This section reports the surface energy, density of states near the Fermi level and work function of 14 films with (110) faces. The values were calculated with CP2K, using PBE.

```
crystal         crystal structure    film  surface energy (J/m²)  DOS within 0.2 eV of the Fermi level (states/eV per atom)  work function (eV)
Ir(110)                       fcc   5.5 Å                  3.033                                                      1.819               5.011
ZrTaC2(110)                P4/mmm   9.2 Å                  1.434                                                      0.227               3.638
WMo(110)                CsCl type  13.5 Å                  3.069                                                      0.683               4.639
Hf2NiRu(110)              Heusler   6.8 Å                  1.814                                                      0.840               4.177
Zr2CN(110)                 P4/mmm   7.0 Å                  1.452                                                      0.281               3.135
HfPd2(110)                 I4/mmm   9.7 Å                  1.531                                                      0.533               4.200
TaNbMo2(110)              Heusler   9.0 Å                  2.608                                                      0.924               4.485
HfTi3N4(110)               P4/mmm  10.9 Å                  1.282                                                      0.397               2.616
TiVSi2Ge2(110)               F222   8.4 Å                  1.924                                                      0.778               4.205
NbC(110)              zinc blende  10.2 Å                  1.922                                                      0.468               3.914
VAl(110)                   P4/mmm   3.8 Å                  1.787                                                      0.772               4.386
AlCo(110)               CsCl type  18.1 Å                  2.151                                                      0.498               5.020
WMoN(110)                    P2/m   9.9 Å                  2.330                                                      0.591               4.123
LiAl(110)                   Fd-3m  11.2 Å                  0.772                                                      0.236               4.248
```

The lowest surface energy was calculated for LiAl(110), 0.772 J/m², whereas WMo(110) reaches the highest surface energy in the set, 3.069 J/m². The densities of states near the Fermi level roughly follow the surface energies, with the higher densities of states near the Fermi level found mostly among the crystals of higher surface energy. This does not hold for AlCo(110) compared with VAl(110). With a higher surface energy, 2.151 J/m² versus 1.787 J/m², AlCo(110) nonetheless has a lower density of states near the Fermi level, 0.498 states/eV per atom versus 0.772 states/eV per atom.